## Crystals of space group Ccce: lattice parameter a, lattice parameter b and formation energy

Listed here are 6 crystals of space group Ccce with their lattice parameter a, lattice parameter b and formation energy. The values come from calculations with PBE, run in GPAW. Being fixed by the formula, the mean atomic mass is listed for reference and was not calculated.

```
crystal  mean atomic mass (u)  a (Å)  b (Å)  formation energy (eV/atom)
CuSn4                     108   6.45  11.90                       0.028
PdSn4                     116   6.54  11.71                      −0.227
InSn4                     118   6.62  12.56                       0.100
In4Au                     131   6.40  12.35                      −0.127
AuSn4                     134   6.67  11.96                      −0.074
AuBi4                     207   6.71  13.33                       0.021
```

Crystals with a higher mean atomic mass tend to have a larger lattice parameter a as well. In4Au runs against this tendency: its mean atomic mass of 131 u is higher than that of PdSn4 (116 u), yet its lattice parameter a, 6.40 Å, is smaller than the 6.54 Å of PdSn4. In this set the lattice parameter a is largest for AuBi4 (6.71 Å) and smallest for In4Au (6.40 Å).